# Crystals of four elements: minimum direct gaps

The table lists the minimum direct gaps of 11 crystals of four elements, calculated with HSE06 in VASP. All structures had been relaxed beforehand with PBE. The mean atomic mass was obtained from the formula and is not an output of the runs.

```
crystal      structure  mean atomic mass (u)  minimum direct gap (eV)
Ga3SbAsP          P3m1                 72.80                    0.203
TiTaGaO6        P4_2nm                 43.84                    3.378
Si4SN4O             Cm                 21.64                    6.255
Sc3Al2GaN6          R3                 28.55                    3.995
ZnCdTeSe    I2_12_12_1                 96.09                    1.630
ZrTiPb2O6         Imm2                 64.95                    4.292
InTl2CuCl6       P-3m1                 79.98                    2.916
Ge2SnTe2Se        P3m1                 99.69                    0.787
Sc3GaIn2N6          R3                 43.19                    2.601
AlBSbP            P3m1                 47.63                    1.814
NaLaTi2O6        I-42m                 35.36                    3.473
```

There is a tendency for the minimum direct gap to be smaller when the mean atomic mass is higher. ZrTiPb2O6 and Sc3GaIn2N6 run counter to this tendency. The mean atomic mass of ZrTiPb2O6 (64.95 u) exceeds that of Sc3GaIn2N6 (43.19 u), whereas the minimum direct gap of ZrTiPb2O6 (4.292 eV) is larger than that of Sc3GaIn2N6 (2.601 eV). ZnCdTeSe is another exception: it has the higher mean atomic mass (96.09 u against 72.80 u for Ga3SbAsP), yet its minimum direct gap is larger (1.630 eV against 0.203 eV). Si4SN4O has the largest minimum direct gap in the table, 6.255 eV, and Ga3SbAsP has the smallest minimum direct gap, 0.203 eV. Averaged over the 4 crystals that contain oxygen, the minimum direct gap is 4.349 eV. For the rest it is 1.992 eV.